# Maximum atomic spin moment and gap between filled and empty levels of tungsten-doped crystals

The table below lists the maximum atomic spin moment and gap between filled and empty levels of 9 tungsten-doped crystals, all calculated with HSE06@PBE in GPAW 26.7.0. Before these calculations, all structures were relaxed with PBEsol.

```
crystal	crystal structure	defect	max. spin moment of an atom (μB)	gap between filled and empty levels (eV)
NaLiNb2O6	R3	W-doped, cell of 40 atoms	0.5	1.35
TaBO4	I4_1/amd	W-doped, cell of 36 atoms	0.7	2.21
Li2TaNbO6	R3	W-doped, cell of 40 atoms	0.6	1.42
TaAlO4	Cmmm	W-doped, cell of 24 atoms	0.5	1.27
MoF3	R-3c	W-doped, cell of 32 atoms	2.3	2.88
NaNO2	Imm2	W-doped, cell of 32 atoms	0.1	0.83
LuTaO4	C2/c	W-doped, cell of 24 atoms	0.7	1.60
YTaO4	P2/c	W-doped, cell of 24 atoms	0.7	1.55
YNbO4	P2/c	W-doped, cell of 24 atoms	0.6	1.29
```

W-doped MoF3 shows the largest gap between filled and empty levels in this set, 2.88 eV, and W-doped NaNO2 the smallest, 0.83 eV. As a rule of thumb for this table, a larger maximum atomic spin moment goes along with a larger gap between filled and empty levels, though not in every case. W-doped YNbO4 and W-doped NaLiNb2O6 break the pattern: W-doped YNbO4 has the larger maximum atomic spin moment of the two (0.6 μB versus 0.5 μB), and still its gap between filled and empty levels (1.29 eV) is smaller than that of W-doped NaLiNb2O6 (1.35 eV).